### Computed distance to the site's neighbours and change in volume per atom of point defects in crystals that contain selenium

For 11 point defects in crystals that contain selenium, the distance to the site's neighbours and change in volume per atom given below were calculated with MACE-MPA-0 using MACE.

| crystal | crystal structure | defect | mean distance to neighbours (Å) | change in volume (%) |
|---|---|---|---|---|
| MgZn2Se3 | P3m1 | B-doped, cell of 24 atoms | 2.1650 | -3.6 |
| Cd5SeS4 | R3m | N-doped, cell of 30 atoms | 2.2276 | -2.5 |
| ZnIn2Se4 | I-42m | 10% Si | 2.3255 | -2.2 |
| Cu2GeSe3 | Imm2 | Si-doped, cell of 30 atoms | 2.3512 | -0.8 |
| Ti3Se4 | P6_3/m | Cl-doped, cell of 28 atoms | 2.6165 | -0.5 |
| Cu3PSe4 | I-42m | Sb-doped, cell of 40 atoms | 2.6281 | 2.3 |
| Cd2TeSe | R3m | S-doped, cell of 28 atoms | 2.6394 | -1.0 |
| ZnCdTeSe | Pmm2 | 12.5% In | 2.7597 | 0.2 |
| Mg2Hg2TeSe3 | P3m1 | Bi-doped, cell of 32 atoms | 2.7892 | 0.4 |
| Mg2Cd2Te3Se | C2 | 16.7% Sb | 2.7896 | 0.7 |
| Mg3Cd3Te5Se | P3m1 | 16.7% In | 3.0933 | 1.8 |

In most pairs of crystals, the one whose distance to the site's neighbours is larger also has the larger change in volume per atom. Bi-doped Mg2Hg2TeSe3 has a larger distance to the site's neighbours than Sb-doped Cu3PSe4 (2.7892 Å against 2.6281 Å), yet its change in volume per atom is smaller, at 0.4 % against 2.3 %.

Sb-doped Cu3PSe4 shows the largest change in volume per atom in the table (2.3 %), while B-doped MgZn2Se3 shows the smallest change in volume per atom (-3.6 %). Of the entries, 3 contain zinc. Their change in volume per atom averages -1.9 %, against 0.0 % for the others.